### Band gap and effective hole mass of crystals that contain nitrogen

The band gap and effective hole mass listed here for 6 crystals that contain nitrogen are calculated values (PBE+D3(BJ), CP2K). Relaxation of the structures had been done earlier, with PBEsol. The mean atomic mass is taken from the formula, not computed.

```
crystal,band gap (eV),hole mass (mₑ),mean atomic mass (u)
AlGaInN3 (P3m1),0.80,0.6,42.3
Si5GeN8 (Cc),4.26,1.5,23.2
Ca2ZnN2 (I4/mmm),0.70,0.8,34.7
Li3N (P6_3/mmc),1.25,1.1,8.7
SiGeSnN4 (Cm),1.26,0.7,39.4
Mg3SiGe2N6 (P31c),0.51,0.9,27.5
```

- Of all entries, Si5GeN8 reaches the largest effective hole mass, 1.5 mₑ, while AlGaInN3 has the smallest effective hole mass, 0.6 mₑ.
- In this table, a larger effective hole mass usually comes with a lower mean atomic mass.
- Not every pair fits. Although the effective hole mass of Si5GeN8 is larger than that of Li3N (1.5 mₑ, 1.1 mₑ), its mean atomic mass, 23.2 u, is higher than the 8.7 u of Li3N.